r2SCAN calculations in VASP gave the effective hole mass, band gap and effective electron mass listed here for 7 sheets that contain sulfur. Each structure was first relaxed with r2SCAN+D3(BJ).

| crystal | form | hole mass (mₑ) | band gap (eV) | electron mass (mₑ) |
|---|---|---|---|---|
| Mo2TeSe2S | single layer | 0.6 | 1.45 | 0.552 |
| ZrS2 | 5 layers | 2.8 | 1.29 | 0.545 |
| ZrSeS | 3 layers | 0.2 | 0.92 | 0.487 |
| Hf3SeS5 | single layer | 0.3 | 1.52 | 0.434 |
| W2Se3S | single layer | 0.4 | 1.74 | 0.345 |
| BiSbS3 | 2 layers | 2.2 | 1.19 | 0.320 |
| Bi2Te2S | single layer | 0.3 | 1.22 | 0.112 |

No clear link between band gap and effective hole mass appears in these values. The largest band gap belongs to W2Se3S (1.74 eV), the smallest to ZrSeS (0.92 eV).